Computed distance to the site's neighbours and change in volume per atom for point defects in crystals that contain sulfur

For 14 point defects in crystals that contain sulfur, we calculated the distance to the site's neighbours and change in volume per atom with PBE+D3(BJ), using VASP, and the results are collected in the table below.

| crystal | crystal structure | defect | mean distance to neighbours (Å) | change in volume (%) |
|---|---|---|---|---|
| Sb2Te2S | R3m | 7.14% As | 2.74 | -1.25 |
| Hf3SeS5 | P3m1 | 20% Bi | 3.11 | 4.41 |
| GaInS2 | P6_3mc | 25% Pb | 2.85 | 2.37 |
| TaW3Te2S6 | P3m1 | Sb-doped, cell of 36 atoms | 3.01 | -0.25 |
| V2SeS3 | P3m1 | Te-doped, cell of 24 atoms | 2.67 | 3.75 |
| Mo2TeSe2S | P3m1 | 25% V | 2.43 | -1.02 |
| Hf2TiS6 | C2/m | V-doped, cell of 36 atoms | 2.40 | -0.82 |
| HfS2 | CdI2 type | 5.56% N, +3% biaxial strain in the (0001) plane | 2.05 | -1.90 |
| TiSn3SeS7 | P3m1 | Ta-doped, cell of 36 atoms | 2.47 | -0.56 |
| Sn2SeS3 | Cm | Nb-doped, cell of 24 atoms | 2.50 | -0.87 |
| WMoSe3S | P3m1 | As-doped, cell of 24 atoms | 2.55 | -0.79 |
| W4TeS7 | P3m1 | 25% Bi | 2.70 | 8.26 |
| Mo2Se3S | P3m1 | 25% Nb | 2.57 | 1.63 |
| Mo2SeS3 | P3m1 | As-doped, cell of 24 atoms | 2.53 | -0.40 |

The largest change in volume per atom in the table belongs to W4TeS7 with 25% Bi (8.26 %), and the smallest belongs to HfS2 with 5.56% N (-1.90 %). Crystals with a larger change in volume per atom tend to have a larger distance to the site's neighbours as well.

The trend does not hold for Ta-doped TiSn3SeS7 and Sb2Te2S with 7.14% As. Although the change in volume per atom of Ta-doped TiSn3SeS7, -0.56 %, is larger than that of Sb2Te2S with 7.14% As, -1.25 %, its distance to the site's neighbours is smaller, at 2.47 Å against 2.74 Å. Te-doped V2SeS3 and Sb-doped TaW3Te2S6 likewise do not follow the pattern: with a change in volume per atom of 3.75 %, Te-doped V2SeS3 lies above Sb-doped TaW3Te2S6 at -0.25 %, but the distance to the site's neighbours of Te-doped V2SeS3, 2.67 Å, is smaller than the 3.01 Å found for Sb-doped TaW3Te2S6.